We calculated the defect formation energy, maximum shift of a host atom and gap between filled and empty levels of 13 point defects in crystals that contain germanium with PBEsol, using VASP, and collected the results in the table below.

| crystal | crystal structure | defect | defect formation energy (eV) | max. shift of a host atom (Å) | gap between filled and empty levels (eV) |
|---|---|---|---|---|---|
| Si3Ge2SnN8 | C2 | Si-on-Ge antisite, cell of 28 atoms | -2.254 | 0.103 | 2.357 |
| Si3GeO8 | C2 | Li interstitial, cell of 25 atoms | -0.058 | 0.229 | 0.000 |
| Si3Ge4Sn3 | Cm | Sn-on-Ge antisite (next to 2 Ge, 1 Si and 1 Sn), cell of 30 atoms | 0.137 | 0.146 | 0.095 |
| GeSnO4 | Pnc2 | Ge-on-Sn antisite, cell of 24 atoms | 0.197 | 0.147 | 1.026 |
| SiGe2SnO8 | C2 | Ge interstitial, cell of 25 atoms | 0.776 | 1.868 | 1.997 |
| SiGeSn2O8 | Cmmm | H interstitial, cell of 25 atoms | 0.986 | 0.306 | 0.000 |
| ZnGeN2 | R3m | N vacancy (next to 1 Ge and 3 Zn), cell of 27 atoms | 1.072 | 0.202 | 0.000 |
| HfSiGeSnO8 | I-4m2 | H interstitial, cell of 25 atoms | 1.111 | 0.482 | 0.000 |
| YTaGe2O8 | I-4m2 | O vacancy (site 1 of 2), cell of 35 atoms | 3.565 | 0.357 | 2.539 |
| NaTaGeO5 | C2/c | O vacancy (next to 1 Ge and 1 Ta), cell of 31 atoms | 3.722 | 0.387 | 2.682 |
| ZnCdGe2O6 | R3 | Zn vacancy, cell of 39 atoms | 5.641 | 0.216 | 0.000 |
| ZrHf2GeO8 | P2/m | Ge-on-Hf antisite, cell of 24 atoms | 6.078 | 0.137 | 2.161 |
| Si2GeN4 | Pm | Ge vacancy (site 2 of 2), cell of 27 atoms | 9.334 | 0.162 | 0.000 |

We found no systematic connection between the gap between filled and empty levels and the maximum shift of a host atom here.

The defects considered carried no charge, and their energies were given relative to the pure elements with which atoms were exchanged.